We calculate the density of states near the Fermi level and distance to the site's neighbours of 8 point defects in crystals that contain carbon with PBEsol, using Quantum ESPRESSO, and collect the values in the table below.

| crystal | crystal structure | defect | DOS within 0.4 eV of the Fermi level (states/eV per atom) | mean distance to neighbours (Å) |
|---|---|---|---|---|
| Si4Ge3C | P-43m | 6.25% Al | 0.175 | 2.061 |
| WSiC2 | P3m1 | 6.25% P | 0.313 | 2.246 |
| Nb4C3 | R-3m | N-doped, cell of 28 atoms | 0.335 | 2.251 |
| HfNbC2 | R-3m | Zr-doped, cell of 28 atoms | 0.285 | 2.285 |
| NbMoCN | P3m1 | P-doped, cell of 36 atoms | 0.315 | 2.347 |
| Ti2NbCN2 | Immm | 25% P | 0.324 | 2.384 |
| Ti4WC5 | R-3m | 20% S | 0.459 | 2.504 |
| Nb2AlC | P6_3/mmc | In-doped, cell of 32 atoms | 0.367 | 3.002 |

Crystals with a higher density of states near the Fermi level tend to have a larger distance to the site's neighbours as well, though the relation is not strict. N-doped Nb4C3 and P-doped NbMoCN go against this tendency: N-doped Nb4C3 has the higher density of states near the Fermi level (0.335 states/eV per atom against 0.315 states/eV per atom), yet its distance to the site's neighbours is smaller (2.251 Å against 2.347 Å). The distance to the site's neighbours ranges from 2.061 Å for Si4Ge3C with 6.25% Al to 3.002 Å for In-doped Nb2AlC.